For 11 point defects in crystals that contain arsenic, change in volume per atom, distance to the site's neighbours and substitution energy were calculated with PBEsol using the unnamed plane-wave code. The results are tabulated below.

| crystal | crystal structure | defect | change in volume (%) | mean distance to neighbours (Å) | substitution energy (eV) |
|---|---|---|---|---|---|
| NaZnAs | P4/nmm | Pb-doped, cell of 24 atoms | 6.75 | 2.833 | 1.912 |
| AlGaIn2SbAs3 | Pm | Fe-doped, cell of 32 atoms | -1.01 | 2.413 | 2.035 |
| TaAs | I4_1md | Pb-doped, cell of 36 atoms | 1.39 | 2.737 | 3.373 |
| InAs | Pa-3 | Zn-doped, cell of 32 atoms | -1.87 | 2.486 | 0.270 |
| Cu3AsS4 | Pmn2_1 | Hg-doped, cell of 32 atoms | 3.29 | 2.533 | 0.880 |
| AlAs | NiAs type | Cd-doped, cell of 48 atoms | 0.99 | 2.744 | 1.095 |
| In4SbAs2P | P3m1 | Sn-doped, cell of 32 atoms | 1.73 | 2.735 | 0.931 |
| GaAs | zinc blende | P-doped, cell of 32 atoms | 0.91 | 2.502 | 2.386 |
| YAlAsP | Pmm2 | S-doped, cell of 32 atoms | -0.50 | 2.584 | -1.050 |
| Ge3As4 | P31c | C-doped, cell of 28 atoms | -1.87 | 1.924 | 2.224 |
| Sc3B5As8 | Pm | C-doped, cell of 32 atoms | -1.59 | 1.573 | 2.033 |

The change in volume per atom and the distance to the site's neighbours largely follow each other: a larger change in volume per atom usually comes with a larger distance to the site's neighbours. An exception: the change in volume per atom of Hg-doped Cu3AsS4 is larger than that of Cd-doped AlAs (3.29 % against 0.99 %), whereas its distance to the site's neighbours is smaller (2.533 Å against 2.744 Å). The defects carry no charge, and atoms added or removed are taken from or given to the pure elements.